This table collects calculated densities of states near the Fermi level for 7 crystals that contain copper, obtained with LDA+U in GPAW 26.7.0. Before these calculations, the structures were relaxed with PBE. Unlike the other columns, the mean atomic mass is not calculated but taken from the formula.

| crystal | structure | DOS within 0.2 eV of the Fermi level (states/eV per atom) | mean atomic mass (u) |
|---|---|---|---|
| CuPt2O3 | I4/mmm | 0.555 | 83.6 |
| ZnCuSO | Pmmm | 0.415 | 44.2 |
| GaCuO2 | R3m | 0.310 | 41.3 |
| TlCuC2O6 | R-3 | 0.390 | 38.8 |
| Ni2CuO3 | I4/mmm | 0.381 | 38.2 |
| Li4FeCuO4 | P2/m | 0.141 | 21.1 |
| Li4MnCuO4 | P2/m | 0.301 | 21.0 |

Most crystals with a higher density of states near the Fermi level also show a higher mean atomic mass. TlCuC2O6 and GaCuO2 are one exception to this tendency: TlCuC2O6 has the higher density of states near the Fermi level (0.390 states/eV per atom against 0.310 states/eV per atom), yet its mean atomic mass is lower (38.8 u against 41.3 u). CuPt2O3 has the highest density of states near the Fermi level in the set, 0.555 states/eV per atom, while Li4FeCuO4 has the lowest density of states near the Fermi level, 0.141 states/eV per atom.